Table of density and lattice parameter a for crystals of space group P-3m1 that contain selenium

The table lists the density and lattice parameter a of 7 crystals of space group P-3m1 that contain selenium, calculated with vdW-DF-C09 in SIESTA.

```
crystal  density (g/cm³)   a (Å)
BiSe                 8.1  4.2493
In2Se3               6.0  3.9817
Sb2Se3               5.8  4.0488
ZrSnSe4              5.7  3.8083
Sn3Se2S              5.7  4.2114
Ga2Se3               5.6  3.7461
Al2Se3               4.4  3.6856
```

The lattice parameter a ranges from 3.6856 Å for Al2Se3 to 4.2493 Å for BiSe. Crystals with a larger lattice parameter a tend to have a higher density as well, though not without exception. Sn3Se2S and In2Se3 go against this tendency: Sn3Se2S has the larger lattice parameter a of the two (4.2114 Å against 3.9817 Å), yet its density, 5.7 g/cm³, is lower than that of In2Se3, 6.0 g/cm³. For Al2Se3 3.6856 Å, Ga2Se3 3.7461 Å, In2Se3 3.9817 Å, the lattice parameter a increases each time the changing element is replaced by the one below it in the group.